# Worked example with crystals of space group P-4m2: formation energy, transverse speed of sound and elastic constant C13

Here we look at 8 crystals of space group P-4m2. For each one, the table gives the formation energy, transverse speed of sound and elastic constant C13 as calculated with SevenNet-0+D3(BJ) using SevenNet.

| crystal | formation energy (eV/atom) | transverse speed of sound (km/s) | C13 (GPa) |
|---|---|---|---|
| In2BiAs | -0.0012 | 1.18 | 37.1 |
| In2BiSb | 0.0369 | 1.28 | 34.1 |
| In4BiSb3 | 0.0007 | 1.35 | 35.4 |
| Ga4BiSb3 | -0.0428 | 1.59 | 39.0 |
| Al2BiAs | -0.1018 | 1.81 | 50.4 |
| Al4BiSb3 | -0.0252 | 1.86 | 44.5 |
| Al2SbAs | -0.2511 | 2.33 | 52.8 |
| Al2AsP | -0.5120 | 3.23 | 73.7 |

One trend stands out: when the formation energy is higher, the elastic constant C13 is in most cases lower. Not every pair follows it. Compare Al4BiSb3 and Ga4BiSb3: the formation energy of Al4BiSb3 is -0.0252 eV/atom, that of Ga4BiSb3 is -0.0428 eV/atom, but for the elastic constant C13 we find 44.5 GPa for Al4BiSb3 and 39.0 GPa for Ga4BiSb3, so the elastic constant C13 of Al4BiSb3 is higher.